**Density and volume per atom of crystals of space group P4/mmm**

We calculated the density and volume per atom of 10 crystals of space group P4/mmm with PBEsol, using VASP, and collect the values below. Mean atomic masses are taken from the formulas and do not depend on the calculations.

| crystal | density (g/cm³) | volume per atom (Å³) | mean atomic mass (u) |
|---|---|---|---|
| La2TiAlSe6 | 5.873 | 23.4 | 82.65 |
| AlInPt5 | 16.521 | 16.0 | 159.60 |
| Al3Cu2Pt | 8.265 | 13.5 | 67.19 |
| Sr2VBiO6 | 6.331 | 13.9 | 53.12 |
| AlCu2Rh | 8.580 | 12.4 | 64.25 |
| CdPbSeS | 7.427 | 24.1 | 107.66 |
| ScInN2 | 6.529 | 11.9 | 46.95 |
| Zr2Fe4SnC | 8.646 | 12.9 | 67.07 |
| Mg2HfSnO6 | 5.679 | 12.9 | 44.18 |
| Ti2ZnNi | 6.524 | 14.0 | 54.95 |

As the volume per atom grows, the mean atomic mass tends to grow with it, though not in every case. Sr2VBiO6 and Zr2Fe4SnC go against this tendency. Sr2VBiO6 has the larger volume per atom (13.9 Å³ against 12.9 Å³), yet its mean atomic mass, 53.12 u, is lower than that of Zr2Fe4SnC, 67.07 u. At the top of the volume per atom range stands CdPbSeS with 24.1 Å³. At the bottom stands ScInN2 with 11.9 Å³.